# On the ionisation energy, electron affinity and minimum direct gap of films with (100) faces that contain oxygen

Calculations with GPAW at the HSE06@PBE level furnish the ionisation energy, electron affinity and minimum direct gap of the 9 films with (100) faces that contain oxygen collected in the following table. Before these calculations, the structures were relaxed using r2SCAN.

```
crystal,crystal structure,film,ionisation energy (eV),electron affinity (eV),minimum direct gap (eV)
Al2O3(100),C2/m,11.5 Å,8.2,1.97,6.43
HfO2(100),I4_1/amd,8.0 Å,7.9,1.90,6.41
YOF(100),P4/nmm,9.5 Å,6.1,1.04,5.65
CaLaAlO4(100),I4mm,3.7 Å,5.8,1.29,4.63
GeSnO4(100),P-42_1m,4.6 Å,9.7,5.45,4.37
Ga2O3(100),C2/m,6.0 Å,8.3,4.42,3.94
HfSnO4(100),Cmmm,6.7 Å,8.9,5.48,3.50
SnO2(100),rutile,12.1 Å,9.3,6.30,3.10
In2O3(100),C2/m,17.4 Å,7.4,5.33,2.11
```

Taken as a whole, the table shows the electron affinity decreasing as the minimum direct gap increases, albeit not in every case. Compare Al2O3(100) with YOF(100). With 6.43 eV against 5.65 eV, Al2O3(100) has a larger minimum direct gap, yet its electron affinity of 1.97 eV is larger than the 1.04 eV of YOF(100). No crystal in the table exceeds Al2O3(100) in minimum direct gap (6.43 eV), and none falls below In2O3(100) (2.11 eV).